The table below lists the mean nearest-neighbour distance and density of 13 crystals that contain iridium, calculated with rev-vdW-DF2 in VASP 6.6.1. The column for mean atomic mass requires no calculation of the kind described above. It is determined by the formula.

| crystal | structure | mean nearest-neighbour distance (Å) | density (g/cm³) | mean atomic mass (u) |
|---|---|---|---|---|
| NiIrSi2 | Pmc2_1 | 2.3385 | 9.59 | 76.77 |
| AlIrSb2O6 | Pmm2 | 1.9724 | 7.69 | 55.87 |
| IrTe6Cl3 | R-3c | 2.7251 | 6.05 | 106.42 |
| Ta2Al3Ir | P6_3/mmc | 2.6312 | 11.46 | 105.84 |
| IrTeO | P3m1 | 2.3625 | 10.99 | 111.94 |
| VIr3O6 | R3 | 2.0413 | 11.03 | 72.36 |
| IrTe6Br3 | R-3c | 2.7662 | 6.40 | 119.75 |
| AlIrO4 | I4_1md | 1.8992 | 7.90 | 47.20 |
| IrTe6I3 | R-3c | 2.8186 | 6.46 | 133.85 |
| CoIrAs2O6 | P4mm | 1.9796 | 7.15 | 49.70 |
| InIrO4 | I4_1md | 1.9744 | 8.58 | 61.84 |
| GaIrO4 | I4_1md | 1.9426 | 8.57 | 54.32 |
| AlIr | CsCl type | 2.6033 | 13.40 | 109.60 |

Of the crystals in the table, IrTe6I3 has the largest mean nearest-neighbour distance (2.8186 Å) and AlIrO4 the smallest (1.8992 Å). Crystals with a higher mean atomic mass tend to have a larger mean nearest-neighbour distance as well. AlIrSb2O6 and CoIrAs2O6 run against this tendency. AlIrSb2O6 has the higher mean atomic mass of the two (55.87 u against 49.70 u), yet its mean nearest-neighbour distance is smaller (1.9724 Å against 1.9796 Å). The mean nearest-neighbour distance increases monotonically in the series AlIrO4 1.8992 Å, GaIrO4 1.9426 Å, InIrO4 1.9744 Å, in which one element descends through its group.